Calculated values of volume per atom and density are tabulated for 11 crystals that contain gallium. The method is PBE and the program VASP 6.6.1.

| crystal | volume per atom (Å³) | density (g/cm³) |
|---|---|---|
| Al2GaN3 (Imm2) | 11.02 | 4.16 |
| AlGa2N3 (P1) | 11.37 | 5.07 |
| GaN (Cm) | 11.76 | 5.91 |
| Ga3S (Cu3Au type) | 20.00 | 5.01 |
| GaRe2Sb3 (P-3m1) | 22.25 | 10.04 |
| GaTlS3 (P6_3/mmc) | 22.30 | 5.51 |
| Ga2GeSeS4 (I-42m) | 22.89 | 3.80 |
| GaAl3As4 (Cm) | 23.67 | 3.95 |
| Ga3AlAs4 (P-43m) | 23.74 | 4.68 |
| Ga4Sb3P (P-43m) | 27.58 | 5.08 |
| GaSb3 (P1) | 31.04 | 5.82 |

The density and the volume per atom appear unrelated for these crystals. Density in g/cm³ is 1.6605 times the ratio of the mean atomic mass, in u, to the volume per atom, in Å³. The extremes of density are GaRe2Sb3 with 10.04 g/cm³ and Ga2GeSeS4 with 3.80 g/cm³.